For 7 crystals of space group P4/mmm that contain oxygen, Debye temperature and mean nearest-neighbour distance were calculated with MACE-MPA-0 using MACE 0.3.16. The results are given below.

```
crystal	elastic Debye temperature (K)	mean nearest-neighbour distance (Å)
InPbO2	240.35	2.5637
Ba3CaN2O	247.38	2.5417
TiCdSeO2	389.56	2.2374
Ba2RuPbO6	370.88	2.2281
La2AlGaO6	586.65	2.0705
TiAlBi2O6	447.56	2.0666
YTiAl2O6	725.10	1.9807
```

In general, where the Debye temperature is higher, the mean nearest-neighbour distance is smaller. Compare TiCdSeO2 (Debye temperature 389.56 K, mean nearest-neighbour distance 2.2374 Å) with Ba2RuPbO6 (Debye temperature 370.88 K, mean nearest-neighbour distance 2.2281 Å). Here the crystal with the higher Debye temperature has the larger mean nearest-neighbour distance. For the subset of 3 crystals that contain aluminium, the average Debye temperature is 586.44 K. The complementary subset averages 312.04 K.